We begin with a table of 18 films with (100) faces, giving the electron affinity, mean nearest-neighbour distance, surface energy and minimum direct gap of each as calculated with r2SCAN+D3(BJ)-ATM in the unnamed program.

| crystal | crystal structure | film | electron affinity (eV) | mean nearest-neighbour distance (Å) | surface energy (J/m²) | minimum direct gap (eV) |
|---|---|---|---|---|---|---|
| SrAlGaSe4(100) | P4/nbm | 7.7 Å | 3.504 | 2.5067 | 0.343 | 2.961 |
| SrCl2(100) | Pnnm | 6.6 Å | 1.909 | 2.8193 | 0.358 | 5.833 |
| AgSbS(100) | Pnma | 12.3 Å | 4.357 | 2.4502 | 0.386 | 0.886 |
| Ag3AsS4(100) | Pmn2_1 | 7.7 Å | 4.139 | 2.2848 | 0.418 | 1.877 |
| In2AgAsSe2(100) | I-4m2 | 4.3 Å | 4.167 | 2.5449 | 0.469 | 0.588 |
| BiVO4(100) | I4_1/amd | 3.7 Å | 4.040 | 1.7938 | 0.509 | 3.684 |
| GaCuS2(100) | Pmn2_1 | 5.7 Å | 4.337 | 2.2121 | 0.553 | 1.120 |
| Ga2InAs3(100) | Imm2 | 8.2 Å | 3.829 | 2.4634 | 0.739 | 1.444 |
| Al2O3(100) | C2/m | 5.8 Å | 2.116 | 1.7800 | 0.897 | 5.248 |
| AlGa2As3(100) | Imm2 | 6.0 Å | 4.823 | 2.4324 | 0.929 | 1.065 |
| Sr2ZnCu2S2O2(100) | I4/mmm | 4.0 Å | 1.577 | 2.2021 | 1.000 | 0.390 |
| Ba2ZrO4(100) | I4/mmm | 10.4 Å | 0.765 | 2.2334 | 1.109 | 3.308 |
| ZrSO(100) | P4/nmm | 10.7 Å | 4.290 | 2.3042 | 1.165 | 1.866 |
| HfO2(100) | P4_2/nmc | 3.6 Å | 1.962 | 1.9820 | 1.233 | 4.504 |
| Sr2ZrTiO6(100) | I4/m | 5.6 Å | 1.585 | 2.0091 | 1.238 | 4.073 |
| ScHfTaO6(100) | P4_2nm | 7.2 Å | 4.077 | 1.9507 | 1.529 | 3.969 |
| SrHfO3(100) | Pnma | 8.7 Å | 1.948 | 2.1036 | 1.607 | 4.126 |
| SiGeO4(100) | Cmmm | 9.2 Å | 4.713 | 1.7615 | 1.640 | 3.447 |

Crystals with a higher surface energy tend, on the whole, to have a smaller mean nearest-neighbour distance. This does not hold for every pair. Although the surface energy of ZrSO(100) (1.165 J/m²) is higher than that of BiVO4(100) (0.509 J/m²), the mean nearest-neighbour distance of ZrSO(100) is larger: 2.3042 Å against 1.7938 Å. Averaged over the 3 crystals that contain hafnium, the surface energy comes to 1.456 J/m², compared with 0.784 J/m² for the rest.